### Calculated values of formation energy, volume per atom and density for crystals that contain hafnium

The table below lists the formation energy, volume per atom and density of 9 crystals that contain hafnium, which I calculated with SevenNet-l3i5 in SevenNet. I derived the mean atomic mass from the chemical formula, not from the calculations.

```
crystal    structure  formation energy (eV/atom)  volume per atom (Å³)  density (g/cm³)  mean atomic mass (u)
BaSc2HfO6        R32                     -3.1757                 13.52              6.2                    50
ZrHf2SiO8      P-4m2                     -2.9510                 10.83              7.7                    50
HfSiO4         P-3m1                     -2.9112                 22.55              3.3                    45
Zr2HfGeO8       Amm2                     -2.8246                 11.47              6.8                    47
HfCdO3           R-3                     -2.5372                 13.59              8.3                    68
Hf3O          P6_322                     -1.3723                 17.54             13.0                   138
Hf5Nb3C8      P4/mmm                     -0.8283                 12.14             10.8                    79
Zr2Hf2H7O       Cmm2                     -0.7486                  9.69              8.0                    47
Hf2HC           R-3m                     -0.6871                 12.33             12.5                    92
```

Hf2HC has the highest formation energy in the table, at -0.6871 eV/atom, while the lowest formation energy, -3.1757 eV/atom, belongs to BaSc2HfO6. As a rule, though with some exceptions, I find a higher density for crystals whose formation energy is higher. This does not hold for Zr2Hf2H7O and Hf3O. Although the formation energy of Zr2Hf2H7O is higher (-0.7486 eV/atom compared with -1.3723 eV/atom), its density of 8.0 g/cm³ is lower than the 13.0 g/cm³ of Hf3O. The formation energy of ZrHf2SiO8 (-2.9510 eV/atom) is close to that of HfSiO4 (-2.9112 eV/atom), whereas the density is 7.7 g/cm³ for ZrHf2SiO8 and 3.3 g/cm³ for HfSiO4. These calculations do not show whether all of these crystals can be made. Some of them exist only on paper.